## Results for point defects in crystals that contain manganese: change in volume per atom and maximum atomic spin moment

The table below lists the change in volume per atom and maximum atomic spin moment of 19 point defects in crystals that contain manganese. All values were calculated with PBE in VASP 6.6.1.

\begin{tabular}{lrrrr}
\hline
crystal & crystal structure & defect & change in volume (\%) & max. spin moment of an atom (μB) \\
\hline
MnCO3 & R-3c & Cu-doped, cell of 40 atoms & -1.3 & 4.49 \\
Mn3CdSe4 & P3m1 & 6.25\% Bi, +2.4\% biaxial strain in the (0001) plane & 1.0 & 4.39 \\
HfMnO3 & R3c & Ga-doped, cell of 40 atoms & 0.5 & 4.37 \\
MnSe & rock salt & Ga-doped, cell of 28 atoms & 0.4 & 4.17 \\
K2MnTe2 & Ibam & 25\% Sb & -0.6 & 4.02 \\
MnNiSb & half-Heusler & Au-doped, cell of 24 atoms & 3.6 & 3.79 \\
MnNi2Sb & Heusler & 25\% Li & 2.8 & 3.69 \\
NaMnO2 & C2/m & Pt-doped, cell of 32 atoms & 4.6 & 3.49 \\
Mn2BiSb & P-6m2 & 25\% Pb & -0.7 & 3.40 \\
Mn3Ni8Pt & P4/mmm & 12.5\% Co & -0.1 & 3.38 \\
MnFeNi2 & P4/mmm & 12.5\% Co & 1.5 & 3.31 \\
Mn2As & P4/nmm & Si-doped, cell of 24 atoms & -0.6 & 3.10 \\
Mn2Co3Ni3 & P-4m2 & 8.33\% Cu & 0.8 & 3.00 \\
MnNiGe & P6\_3/mmc & 25\% Al, −2\% biaxial strain in the (0001) plane & 0.0 & 2.92 \\
Mn2P & P-62m & 16.7\% Se & 2.9 & 2.77 \\
MnNi6O8 & Fm-3m & 6.25\% N & -2.2 & 2.69 \\
MnO2 & P4\_2nm & N-doped, cell of 36 atoms & 0.0 & 2.52 \\
LaMnSi & P4/nmm & 25\% In & 4.2 & 2.08 \\
Mn6Ga2CN & P4/mmm & 16.7\% Cu & 3.0 & 2.05 \\
\hline
\end{tabular}

The values given here reveal no systematic dependence of the maximum atomic spin moment on the change in volume per atom. Of all the entries, Pt-doped NaMnO2 shows the largest change in volume per atom (4.6 %), while MnNi6O8 with 6.25% N shows the smallest change in volume per atom (-2.2 %).